Results for crystals that contain lead: mean nearest-neighbour distances

Below are 10 crystals that contain lead. Their mean nearest-neighbour distances come from CHGNet 0.3.0 calculations run in the chgnet package. The mean atomic mass is read off the formula, so it does not depend on the calculations.

<table>
<tr><th>crystal</th><th>mean nearest-neighbour distance (Å)</th><th>mean atomic mass (u)</th></tr>
<tr><td>BaTi2PbO6 (P4/mmm)</td><td>2.16</td><td>53.63</td></tr>
<tr><td>Zr3PbO4F6 (Fm-3m)</td><td>2.22</td><td>47.06</td></tr>
<tr><td>ZrNbPb2O6 (P4/mmm)</td><td>2.22</td><td>69.45</td></tr>
<tr><td>BaPbO3 (cubic perovskite)</td><td>2.36</td><td>78.51</td></tr>
<tr><td>FeCoAgPb (F-43m)</td><td>2.79</td><td>107.46</td></tr>
<tr><td>Sc4CdPb (P-6m2)</td><td>2.98</td><td>83.24</td></tr>
<tr><td>PbS (rock salt)</td><td>3.01</td><td>119.63</td></tr>
<tr><td>NbPb2 (P6_222)</td><td>3.08</td><td>169.10</td></tr>
<tr><td>SnPbTe2 (R-3m)</td><td>3.23</td><td>145.28</td></tr>
<tr><td>CaPb3 (Cu3Au type)</td><td>3.52</td><td>165.42</td></tr>
</table>

Sorting by mean nearest-neighbour distance roughly sorts by mean atomic mass as well, in the same direction. Zr3PbO4F6 and BaTi2PbO6 go the other way. Although the mean nearest-neighbour distance of Zr3PbO4F6 is larger (2.22 Å versus 2.16 Å), its mean atomic mass of 47.06 u is lower than the 53.63 u found for BaTi2PbO6. No crystal here has a mean nearest-neighbour distance above that of CaPb3, which is 3.52 Å, and none has one below that of BaTi2PbO6, which is 2.16 Å.